### Table of density and volume per atom for crystals of three elements

For 16 crystals of three elements we calculated the density and volume per atom with HSE06, using the unnamed plane-wave code, and the results are collected in the following table.

```
crystal	structure	density (g/cm³)	volume per atom (Å³)
TlAgSe2	I-42d	6.66	29.30
Al5InAs6	C222	4.07	23.75
ZnBeSe2	R3m	4.81	20.06
AlWS4	Cmmm	4.96	18.91
Ni5AuSn6	R-3	9.36	17.78
Nb5VNi2	P-4m2	8.45	15.54
Ba2GeO4	I4/mmm	6.61	14.76
NiPtGe2	Pmc2_1	11.27	14.70
Ir3Ru3W2	P-6m2	18.50	14.00
ScInN2	P-6m2	5.58	13.97
AgAsN2	I-42d	6.86	12.75
AlCo2Si2	P-3m1	5.63	11.86
GaInO3	P6_3/mmc	6.73	11.48
HfTa3C4	Pmmm	14.11	11.32
TaV3O10	P1	5.42	10.81
B2AsN	P-4m2	4.88	9.41
```

In this table the volume per atom and the density are not related in any clear way. A crystal's density is its mean atomic mass divided by its volume per atom. In practice we take the mass in u and the volume in Å³, and then multiply by 1.6605 to express the density in g/cm³. TlAgSe2 has the largest volume per atom here, 29.30 Å³, while B2AsN has the smallest volume per atom, 9.41 Å³.